# Calculated band gap, density and mean nearest-neighbour distance of crystals that contain oxygen

Listed below are 7 crystals that contain oxygen together with their band gap, density and mean nearest-neighbour distance, as calculated with rSCAN using GPAW 26.7.0.

```
crystal,structure,band gap (eV),density (g/cm³),mean nearest-neighbour distance (Å)
NaLi7O4,P-43m,5.2,2.1,2.0288
Ba2MgTeO6,Fm-3m,3.0,6.5,2.1381
Sc6In2O,Fm-3m,0.0,4.7,2.4261
Ba3PbO,Pm-3m,0.0,6.3,2.9830
Ag2O,Pn-3m,0.2,7.2,2.0587
SrTiAl2O6,R32,2.2,4.7,1.9055
Si2GeSnO8,Immm,3.4,5.6,1.8231
```

The table shows a tendency for the band gap to be smaller in crystals whose mean nearest-neighbour distance is larger. The comparison of NaLi7O4 with SrTiAl2O6 departs from the trend: the mean nearest-neighbour distance is 2.0288 Å for NaLi7O4 and 1.9055 Å for SrTiAl2O6, but the band gap is 5.2 eV and 2.2 eV, so NaLi7O4 has the larger value. The band gap of NaLi7O4 is 5.2 eV and that of Ag2O is 0.2 eV, a clear difference, even though their mean nearest-neighbour distance is nearly equal at 2.0288 Å and 2.0587 Å.